The table lists Debye temperature, Young's modulus, maximum zone-centre phonon frequency without LO shift and formation energy for 10 crystals of three elements. All values were calculated with PBEsol in the unnamed code.

| crystal | elastic Debye temperature (K) | Young's modulus (GPa) | max. phonon at Γ, no LO shift (cm⁻¹) | formation energy (eV/atom) |
|---|---|---|---|---|
| Mg2SnTe3 (Immm) | 243 | 68.40 | 205.02 | -0.629 |
| CuAgGe2 (P-3m1) | 247 | 75.75 | 219.65 | 0.103 |
| InNi6Sn (P-6m2) | 388 | 188.90 | 274.49 | -0.163 |
| Ti5Al4Cu (P4/mmm) | 525 | 174.40 | 318.33 | -0.355 |
| MgHgS2 (I-42d) | 213 | 45.81 | 352.21 | -0.805 |
| Ba2SrO3 (Cmcm) | 296 | 88.61 | 442.66 | -2.627 |
| Al5As3P2 (R3m) | 429 | 106.58 | 448.64 | -0.487 |
| Ta6CN2 (P-31m) | 428 | 375.36 | 710.67 | -0.919 |
| Ta3VC4 (Cmmm) | 638 | 557.06 | 752.90 | -0.619 |
| NbAlO4 (P2_1) | 713 | 283.02 | 821.32 | -2.809 |

For Young's modulus, Ta3VC4 leads with 557.06 GPa. MgHgS2 comes last with 45.81 GPa. Sorting by Young's modulus roughly sorts by Debye temperature too. The crystals with a higher Young's modulus mostly show a higher Debye temperature. InNi6Sn goes against this trend. Its Young's modulus is higher than that of Al5As3P2, 188.90 GPa against 106.58 GPa. Yet its Debye temperature is lower, 388 K against 429 K.